Calculated with r2SCAN+rVV10 in the unnamed code, the formation energy and mean nearest-neighbour distance of 7 crystals of three elements are set out below. The mean atomic mass requires no calculation, being determined by the formula.

```
crystal	mean atomic mass (u)	formation energy (eV/atom)	mean nearest-neighbour distance (Å)
Fe2SeS (P-6m2)	56	-0.04	2.3346
AlSiTe3 (P-31m)	88	-0.33	2.5304
ZrNiGe2 (P4/nmm)	74	-0.62	2.5535
Al4Ni3Ru (P4/mmm)	48	-0.71	2.4936
MgZn4S5 (I-4m2)	45	-1.15	2.3400
CrMoO6 (Pm)	30	-1.83	1.6569
SrCoF6 (R-3m)	33	-2.81	1.9402
```

Crystals with a larger mean nearest-neighbour distance tend to have a higher mean atomic mass as well. ZrNiGe2 is an exception: its mean nearest-neighbour distance is larger than that of AlSiTe3 (2.5535 Å against 2.5304 Å), yet its mean atomic mass is lower (74 u against 88 u). The values of mean nearest-neighbour distance span the interval between CrMoO6, with 1.6569 Å, and ZrNiGe2, with 2.5535 Å.